The table below lists the surface energy, mean nearest-neighbour distance and work function of 10 films with (001) faces, which I calculated with PBEsol in Quantum ESPRESSO.

```
crystal       crystal structure    film  surface energy (J/m²)  mean nearest-neighbour distance (Å)  work function (eV)
GeO2(001)              I4_1/amd   9.1 Å                    1.9                               1.8870                 6.7
Cr3S4(001)                 C2/m  10.4 Å                    1.5                               2.2738                 5.0
OsSbS(001)               P2_1/c   5.8 Å                    1.3                               2.3596                 4.7
Al2CoNi(001)               P2_1   9.1 Å                    2.7                               2.3607                 4.5
RuSi(001)                 P2_13   7.0 Å                    2.5                               2.4107                 4.8
V(001)                      bcc   8.9 Å                    2.7                               2.4942                 3.9
Ta2Mo5(001)              I4/mmm  11.1 Å                    4.1                               2.6930                 4.1
Nb(001)                     bcc   8.2 Å                    2.6                               2.7328                 3.7
Ti(001)                     fcc   6.1 Å                    1.8                               2.7658                 4.1
Zr2Ag(001)               I4/mmm  18.2 Å                    2.4                               2.9677                 3.8
```

GeO2(001) had the largest work function in the table (6.7 eV), and Nb(001) had the smallest work function (3.7 eV). The work function and the mean nearest-neighbour distance tended to move in opposite directions: where the work function was larger, the mean nearest-neighbour distance was mostly smaller. Ti(001) and V(001) did not fit this. The work function of Ti(001) was larger (4.1 eV against 3.9 eV), but its mean nearest-neighbour distance was larger, 2.7658 Å against 2.4942 Å.